Calculations with PET-OMAD-S in UPET supplied the defect formation energy and maximum shift of a host atom shown here for 10 point defects in crystals that contain ruthenium.

| crystal | crystal structure | defect | defect formation energy (eV) | max. shift of a host atom (Å) |
|---|---|---|---|---|
| PtRu3 | Cu3Au type | Ru-on-Pt antisite, cell of 32 atoms | -0.07 | 0.019 |
| Ru4Si3Ge | R3 | Ru vacancy (next to 2 Ge, 6 Ru and 5 Si), cell of 31 atoms | 1.13 | 0.221 |
| LaRu4P12 | Im-3 | Ru interstitial, cell of 35 atoms | 1.30 | 0.436 |
| LaRu2Si2 | I4/mmm | Ru vacancy, cell of 24 atoms | 2.40 | 0.088 |
| RuMo | WC type | Mo vacancy, cell of 35 atoms | 2.68 | 0.059 |
| Ru4SiGe3 | R3 | Si vacancy, cell of 31 atoms | 3.23 | 0.125 |
| TiIr2RuO8 | Cmm2 | N interstitial, cell of 25 atoms | 3.66 | 0.643 |
| RuO2 | P4_2/mnm | O interstitial, cell of 25 atoms | 4.37 | 0.688 |
| RuSb2 | Pnnm | Sb interstitial, cell of 25 atoms | 4.59 | 1.151 |
| Ru | fcc | Ru interstitial, cell of 28 atoms | 8.06 | 1.033 |

Among all entries, the Ru interstitial in Ru shows the highest defect formation energy (8.06 eV) and the Ru-on-Pt antisite in PtRu3 the lowest (-0.07 eV). In general, a larger maximum shift of a host atom goes with a higher defect formation energy in this table.

Consider the Ru vacancy in Ru4Si3Ge and the Mo vacancy in RuMo. Although the maximum shift of a host atom of the Ru vacancy in Ru4Si3Ge is larger (0.221 Å against 0.059 Å), its defect formation energy is lower: 1.13 eV against 2.68 eV. The Ru interstitial in LaRu4P12 is another exception: its maximum shift of a host atom is larger than that of the Si vacancy in Ru4SiGe3 (0.436 Å vs. 0.125 Å), yet its defect formation energy is lower (1.30 eV vs. 3.23 eV).